Films with (010) faces: mean nearest-neighbour distance and surface energy

For 17 films with (010) faces we calculated the mean nearest-neighbour distance and surface energy with MACE-MPA-0+D3(BJ) in MACE. The values are set out in the following table.

\begin{tabular}{lrrrr}
\hline
crystal & crystal structure & film & mean nearest-neighbour distance (Å) & surface energy (J/m²) \\
\hline
Al4CO4(010) & Cmc2\_1 & 8.6 Å & 1.78 & 2.570 \\
YScIn2N4(010) & C2/m & 5.0 Å & 2.25 & 2.248 \\
Si2N2O(010) & Cmc2\_1 & 8.3 Å & 1.65 & 2.238 \\
MgZnO2(010) & C2/m & 4.5 Å & 2.06 & 2.234 \\
Ge2SnN4(010) & P2\_1/m & 8.0 Å & 1.84 & 1.738 \\
Ge2N2O(010) & Cmc2\_1 & 5.8 Å & 1.77 & 1.638 \\
SiGe2Sn3C6(010) & Cm & 15.3 Å & 1.97 & 1.485 \\
ScInCu2O4(010) & C2/m & 4.9 Å & 1.90 & 1.296 \\
Ag2O3(010) & Fdd2 & 6.4 Å & 2.02 & 1.072 \\
Ga3SbP2(010) & Imm2 & 12.2 Å & 2.39 & 1.004 \\
Al5GaAs4P2(010) & Cm & 12.0 Å & 2.37 & 0.994 \\
ZnCdO2(010) & Pmc2\_1 & 6.1 Å & 1.99 & 0.926 \\
GaIn2AsP2(010) & Imm2 & 6.1 Å & 2.45 & 0.852 \\
Al2GaIn2As5(010) & Cm & 6.2 Å & 2.47 & 0.757 \\
BiSbO4(010) & Cmmm & 11.2 Å & 2.07 & 0.639 \\
CdSb(010) & Pbca & 8.3 Å & 2.80 & 0.583 \\
K3Na2Cl5(010) & Immm & 6.1 Å & 2.95 & 0.254 \\
\hline
\end{tabular}

The data suggest that the surface energy is generally lower for crystals with a larger mean nearest-neighbour distance. This does not hold for every pair. YScIn2N4(010) has the larger mean nearest-neighbour distance (2.25 Å against 1.90 Å for ScInCu2O4(010)), yet its surface energy is higher: 2.248 J/m² against 1.296 J/m². MgZnO2(010) and SiGe2Sn3C6(010) should be flagged as well. In spite of the larger mean nearest-neighbour distance of MgZnO2(010) (2.06 Å, compared with 1.97 Å for SiGe2Sn3C6(010)), the surface energy of MgZnO2(010) is higher, at 2.234 J/m² against 1.485 J/m². Although the mean nearest-neighbour distance of MgZnO2(010) (2.06 Å) is close to that of Ag2O3(010) (2.02 Å), their surface energies differ markedly: 2.234 J/m² against 1.072 J/m².